# Crystals that contain silicon: Young's modulus, linear thermal expansion coefficient at 300 K and maximum zone-centre phonon frequency without LO shift

The Young's modulus, linear thermal expansion coefficient at 300 K and maximum zone-centre phonon frequency without LO shift shown here for 12 crystals that contain silicon come from PET-OMAD-S calculations run in UPET.

```
crystal                Young's modulus (GPa)  linear thermal expansion at 300 K (×10⁻⁶/K)  max. phonon at Γ, no LO shift (cm⁻¹)
SiS2 (Cc)                                 43                                        13.80                                 560.3
CaAlSiH (P3m1)                            93                                        17.68                                1191.5
CaSi (Cmcm)                               98                                        13.48                                 381.4
LaAlSi (I4_1md)                          112                                        11.76                                 411.6
Si7Ge (Amm2)                             123                                         2.25                                 497.1
TaSiBi (P4/nmm)                          179                                         8.99                                 343.8
Sc2Si2O7 (C2/m)                          183                                         1.73                                1128.2
ZrSi (Cmcm)                              216                                         8.43                                 393.5
ZrSi2 (Cmcm)                             225                                         8.91                                 436.5
PtIrSi (half-Heusler)                    235                                         7.87                                 368.1
HfNiSi (Pnma)                            251                                         8.59                                 397.7
HfWSi (Pnma)                             294                                         6.64                                 413.0
```

In most cases, the crystals whose Young's modulus is higher have a smaller linear thermal expansion coefficient at 300 K. One exception is ZrSi2: its Young's modulus is higher than that of Si7Ge (225 GPa against 123 GPa), yet its linear thermal expansion coefficient at 300 K is larger (8.91 ×10⁻⁶/K against 2.25 ×10⁻⁶/K). A further exception is HfNiSi: its Young's modulus of 251 GPa is higher than the 183 GPa of Sc2Si2O7, yet its linear thermal expansion coefficient at 300 K, 8.59 ×10⁻⁶/K, is larger than that of Sc2Si2O7 (1.73 ×10⁻⁶/K).